## Results for crystals of space group P2_1 that contain nitrogen: mean nearest-neighbour distance and band gap

This page collects calculated mean nearest-neighbour distance and band gap for 13 crystals of space group P2_1 that contain nitrogen. The calculations used PBEsol as implemented in VASP. The column for mean atomic mass is taken from the formula of each crystal rather than calculated.

```
crystal    mean atomic mass (u)  mean nearest-neighbour distance (Å)  band gap (eV)
Mg2SiGeN4                 25.67                                 1.85           3.42
TiGeN2O                   32.90                                 1.80           2.51
ZnH4SeN2                  22.05                                 1.34           2.44
ScAlInN3                  38.13                                 1.97           2.43
YAlInN3                   45.45                                 2.00           2.00
Ga3AsPN                   54.85                                 2.11           1.21
AlGaIn2N4                 47.80                                 1.96           0.77
Ge2PN3                    36.38                                 1.67           0.68
Zn3WN4                    54.50                                 1.88           0.64
Pt2PN3                    77.19                                 1.72           0.29
Pt2AsN3                   84.52                                 1.75           0.00
Pt2BiN3                  106.86                                 1.80           0.00
GaFe2N                    48.85                                 1.94           0.00
```

Crystals that contain platinum (3 of them) average 0.10 eV in band gap, compared with 1.61 eV for the remaining entries. The band gap mostly runs against the mean atomic mass. A crystal whose mean atomic mass is higher usually has a smaller band gap.

Compare YAlInN3 and Ge2PN3: the mean atomic mass of YAlInN3 is higher (45.45 u against 36.38 u), while its band gap of 2.00 eV is larger than the 0.68 eV of Ge2PN3. Ga3AsPN and GaFe2N form a further exception. Ga3AsPN's mean atomic mass is higher, at 54.85 u against 48.85 u, and still its band gap is larger: 1.21 eV against 0.00 eV for GaFe2N.